# Comparison of defect formation energy and gap between filled and empty levels across tellurium vacancies

Below are the defect formation energy and gap between filled and empty levels of 13 tellurium vacancies. Every value was computed with PBE+D3(BJ) using Quantum ESPRESSO.

```
crystal       crystal structure                                                                                 defect  defect formation energy (eV)  gap between filled and empty levels (eV)
Al2TeSe                     R3m                                                           Te vacancy, cell of 27 atoms                          1.92                                     0.769
Ga2In2TeSe3                P3m1                   Te vacancy, −3% biaxial strain in the (0001) plane, cell of 31 atoms                          0.45                                     0.507
Bi2Sb2Te3Se3                R3m                                             Te vacancy (site 3 of 3), cell of 29 atoms                          1.80                                     0.399
BiSbTe2Se                   R3m                                             Te vacancy (site 2 of 4), cell of 29 atoms                          1.70                                     0.361
Bi3SbTe5S                    Pm                                             Te vacancy (site 5 of 5), cell of 29 atoms                          1.47                                     0.236
Sb2Te3                     R-3m     Te vacancy (3-fold site), +2% biaxial strain in the (0001) plane, cell of 34 atoms                          1.73                                     0.176
GaIn3Te2Se2                P3m1                                            Te vacancy (next to 3 Ga), cell of 31 atoms                          2.60                                     0.114
InSb3Te3Se3                  P1                                   Te vacancy (next to 2 In and 1 Sb), cell of 29 atoms                          1.20                                     0.105
BiSbTe3                    R-3m                                            Te vacancy (next to 6 Sb), cell of 29 atoms                          1.99                                     0.018
Bi5SbTe5Se                 P3m1                                             Te vacancy (site 1 of 5), cell of 35 atoms                          1.72                                     0.017
Sb4Te5Se                   C2/m                                             Te vacancy (site 3 of 3), cell of 29 atoms                          1.76                                     0.000
Te                       P3_121                                                           Te vacancy, cell of 26 atoms                          1.05                                     0.000
Bi2Te3                     R-3m  Te vacancy (6-fold site), −2.25% biaxial strain in the (0001) plane, cell of 34 atoms                          1.52                                     0.000
```

The Te vacancy in BiSbTe2Se and the Te vacancy in Bi5SbTe5Se have almost the same defect formation energy (1.70 eV and 1.72 eV), but their gap between filled and empty levels differs clearly: 0.361 eV against 0.017 eV. Across these crystals, the defect formation energy and the gap between filled and empty levels do not appear to be related in any obvious way. For the defect energies, the defects are neutral and the pure elements serve as the source and sink of atoms.